**Calculated formation energy, minimum optical phonon frequency, elastic constant C11 and elastic constant C12 of crystals of two elements**

The table that follows gathers 10 crystals of two elements together with their formation energy, minimum optical phonon frequency, elastic constant C11 and elastic constant C12. The values are not measured but calculated, with PET-OMat-S as implemented in UPET 0.3.1.

```
crystal  structure  formation energy (eV/atom)  min. optical phonon at Γ (cm⁻¹)  C11 (GPa)  C12 (GPa)
InPd4        P-6m2                     -0.0747                               27      144.4        107
Li3Cu5        P3m1                      0.0102                               31      117.5         68
AlPd7        Fm-3m                     -0.3212                               45      187.9        149
PtBi     NiAs type                     -0.2647                               63      140.9         90
ZnCo     NiAs type                      0.0391                               89      204.6        128
Ga2Co       P4/mmm                     -0.2239                              106      175.7         60
HfN      NiAs type                     -1.7746                              121      459.9        144
NiMo2     fluorite                      0.6743                              163      213.5        208
Mg4N         Pm-3m                     -0.2001                              197       93.1         42
FeNi        P4/mmm                     -0.0615                              203      327.0         29
```

I have looked for a pattern linking minimum optical phonon frequency and formation energy in these data and found none that is clear. Of the crystals in the table, NiMo2 has the highest formation energy, 0.6743 eV/atom, and HfN the lowest, -1.7746 eV/atom.